Calculated density and mean nearest-neighbour distance for crystals that contain selenium

For 7 crystals that contain selenium we calculated the density and mean nearest-neighbour distance with optB88-vdW in VASP, and the table collects the results. Unlike the other columns, the mean atomic mass is fixed by the formula alone.

\begin{tabular}{lrrr}
\hline
crystal & density (g/cm³) & mean nearest-neighbour distance (Å) & mean atomic mass (u) \\
\hline
ScZnAsSe (R3m) & 4.2 & 2.513 & 66.06 \\
GaSe (R3m) & 4.9 & 2.479 & 74.35 \\
MoSnSeS3 (P3m1) & 5.0 & 2.542 & 64.97 \\
Ga2TeSe (P-3m1) & 5.1 & 2.533 & 86.50 \\
ZrSe2 (R-3m) & 5.2 & 2.707 & 83.06 \\
InSe (P-6m2) & 5.3 & 2.685 & 96.90 \\
PdSe2 (P2\_1/c) & 6.5 & 2.461 & 88.12 \\
\hline
\end{tabular}

The mean nearest-neighbour distance is largest for ZrSe2 (2.707 Å) and smallest for PdSe2 (2.461 Å). The density and the mean nearest-neighbour distance seem unrelated for these crystals, at least in any way the table makes clear.